# Crystals that contain gallium and their computed minimum direct gaps

We computed minimum direct gaps with LDA in VASP for 11 crystals that contain gallium, and the table gives the results. The structures used here had already been relaxed with r2SCAN. Unlike the other columns, the mean atomic mass needs no calculation, since the formula fixes it.

| crystal | structure | mean atomic mass (u) | minimum direct gap (eV) |
|---|---|---|---|
| Ga2HgSe4 | I-4 | 94 | 0.8 |
| Al2GaInSbAs3 | P1 | 73 | 0.2 |
| GaIn2P3 | P3m1 | 65 | 0.4 |
| GaIn4N5 | R-3m | 60 | 0.3 |
| Ba3Ga2O6 | I4/mmm | 59 | 1.4 |
| AlGa3As2P2 | R3m | 56 | 1.0 |
| ZnGa2SnN4 | I-42m | 47 | 0.7 |
| AlGa2InO6 | Cm | 38 | 2.1 |
| ZnGa2SiN4 | I-42m | 36 | 2.6 |
| Al3Ga2InN6 | P3m1 | 35 | 1.4 |
| Al2GaInO6 | Cm | 33 | 2.5 |

There is a clear tendency in the table for a higher mean atomic mass to come with a smaller minimum direct gap. The tendency does not hold for Ga2HgSe4 and GaIn4N5. The mean atomic mass is 94 u for Ga2HgSe4 and 60 u for GaIn4N5, while the minimum direct gap is 0.8 eV and 0.3 eV respectively, so the minimum direct gap of Ga2HgSe4 is larger. A further counterexample: Ba3Ga2O6 has a higher mean atomic mass than ZnGa2SnN4, 59 u compared with 47 u, and still its minimum direct gap (1.4 eV) is larger than that of ZnGa2SnN4 (0.7 eV). The largest minimum direct gap in the table belongs to ZnGa2SiN4 (2.6 eV), the smallest to Al2GaInSbAs3 (0.2 eV).

These calculations say nothing about whether every crystal here can actually be made. Some are known only on paper.